For 12 crystals that contain aluminium, we calculated the maximum zone-centre phonon frequency without LO shift and volume per atom with revPBE, using SIESTA 5.4.2. The results are collected in the table below.

| crystal | max. phonon at Γ, no LO shift (cm⁻¹) | volume per atom (Å³) |
|---|---|---|
| MgTiAl2O6 (R-3) | 730 | 10.386 |
| AlN (wurtzite) | 703 | 10.737 |
| GaAl3N4 (P-43m) | 684 | 11.063 |
| Al4C3 (R-3m) | 845 | 11.798 |
| AlCo (CsCl type) | 332 | 11.798 |
| InAlN2 (P3m1) | 689 | 13.585 |
| ScAlIn2O4 (P-3m1) | 601 | 13.793 |
| YAlN2 (P3m1) | 689 | 14.690 |
| Al2AgPd (Heusler) | 239 | 15.814 |
| AlAg (CsCl type) | 169 | 17.540 |
| BaAl4 (I4/mmm) | 327 | 23.992 |
| AlAs (wurtzite) | 348 | 24.119 |

Of all entries, Al4C3 has the highest maximum zone-centre phonon frequency without LO shift (845 cm⁻¹), while AlAg has the lowest (169 cm⁻¹). In most cases, the crystal with the larger volume per atom has the lower maximum zone-centre phonon frequency without LO shift.

Compare YAlN2 and AlCo: YAlN2 has a larger volume per atom, 14.690 Å³ against 11.798 Å³, and still its maximum zone-centre phonon frequency without LO shift of 689 cm⁻¹ is higher than the 332 cm⁻¹ of AlCo. Splitting the table helps here: 4 crystals contain nitrogen, with a mean maximum zone-centre phonon frequency without LO shift of 691 cm⁻¹, while the other crystals average 449 cm⁻¹. Volumes calculated with revPBE are usually slightly larger than measured ones, which makes the densities slightly too low.